### Table of refractive index and basal-plane lattice thermal conductivity at 300 K for crystals that contain magnesium

For 21 crystals that contain magnesium, the refractive index and basal-plane lattice thermal conductivity at 300 K were calculated with PBEsol, using VASP, and are summarised in the table.

```
crystal,structure,long-wavelength refractive index,basal-plane lattice thermal conductivity at 300 K (W/(m K))
MgZnO2,R3m,2.0,48
MgZn2O3,I-4m2,2.1,34
MgS,P6_3mc,2.0,24
Mg3ZnO4,R-3m,1.9,14
MgZn2Se3,I-4m2,2.5,13
MgZn3Se4,I-42m,2.6,12
Mg2CdS3,I-4m2,2.2,11
Mg3Zn2O5,R-3m,2.0,11
Mg2SeS,I-42d,2.1,11
MgZnCdS3,P3m1,2.3,10
MgCdSeS,P3m1,2.4,9
MgZn2Te2Se,I-4m2,2.7,8
Mg2Zn2CdSe5,I-4m2,2.5,8
MgCdS2,I-42d,2.2,8
SrMg2Sb2,P-3m1,3.2,6
Mg2Zn2CdTe5,I-4m2,2.7,6
KMgP,P4/nmm,2.5,5
MgCdTe2,P-4m2,2.6,5
KMgSb,P4/nmm,2.8,4
LiMgSb,P6_3mc,3.3,3
Mg2ZnS3,P-3m1,2.6,2
```

The highest basal-plane lattice thermal conductivity at 300 K in the table is found for MgZnO2 (48 W/(m K)), the lowest for Mg2ZnS3 (2 W/(m K)). The refractive index and the basal-plane lattice thermal conductivity at 300 K tend to move in opposite directions, a higher refractive index usually being accompanied by a lower basal-plane lattice thermal conductivity at 300 K. An exception is seen for MgZn3Se4 and MgCdS2: MgZn3Se4 has the higher refractive index of the two (2.6 against 2.2), yet its basal-plane lattice thermal conductivity at 300 K is higher (12 W/(m K) against 8 W/(m K)). If the table is divided, the 4 crystals that contain oxygen give a mean basal-plane lattice thermal conductivity at 300 K of 27 W/(m K), and the others give 9 W/(m K).